Computed basal-plane Drude plasma energy, mean nearest-neighbour distance and basal-plane product of resistivity and mean free path across crystals that contain sulfur

This page gives calculated basal-plane Drude plasma energy, mean nearest-neighbour distance and basal-plane product of resistivity and mean free path for 15 crystals that contain sulfur. The calculations were done in VASP at the PBE level.

| crystal | structure | basal-plane Drude plasma energy (eV) | mean nearest-neighbour distance (Å) | basal-plane product of resistivity and mean free path (×10⁻¹⁶ Ω m²) |
|---|---|---|---|---|
| TlCu2S2 | I4/mmm | 3.173 | 2.558 | 16.6 |
| TlCo2S2 | I4/mmm | 4.095 | 2.440 | 11.4 |
| NaTiS2 | R-3m | 2.677 | 2.579 | 20.3 |
| ZrS | P4/nmm | 6.938 | 2.620 | 6.9 |
| TaInS2 | P-6m2 | 4.055 | 2.585 | 18.1 |
| TlNi2S2 | I4/mmm | 4.396 | 2.473 | 8.9 |
| CaCuS2 | P4/mmm | 5.314 | 2.480 | 13.9 |
| LiTiS2 | R-3m | 4.264 | 2.500 | 9.8 |
| TiS | P4/nmm | 5.044 | 2.469 | 7.1 |
| FeS | P4/nmm | 5.446 | 2.184 | 6.9 |
| Ni3S2 | R32 | 2.960 | 2.255 | 19.7 |
| NiS | NiAs type | 3.823 | 2.377 | 15.4 |
| IrS2 | rutile | 3.729 | 2.344 | 11.4 |
| V3S2 | R32 | 2.004 | 2.285 | 20.4 |
| Ti3S2 | R32 | 1.551 | 2.415 | 41.4 |

On the whole, the basal-plane Drude plasma energy and the basal-plane product of resistivity and mean free path move in opposite directions: a higher basal-plane Drude plasma energy tends to come with a smaller basal-plane product of resistivity and mean free path. CaCuS2 and LiTiS2 go the other way. Although the basal-plane Drude plasma energy of CaCuS2 (5.314 eV) is higher than that of LiTiS2 (4.264 eV), the basal-plane product of resistivity and mean free path of CaCuS2 (13.9 ×10⁻¹⁶ Ω m²) is larger than that of LiTiS2 (9.8 ×10⁻¹⁶ Ω m²). The highest basal-plane Drude plasma energy in the table belongs to ZrS (6.938 eV), the lowest basal-plane Drude plasma energy to Ti3S2 (1.551 eV).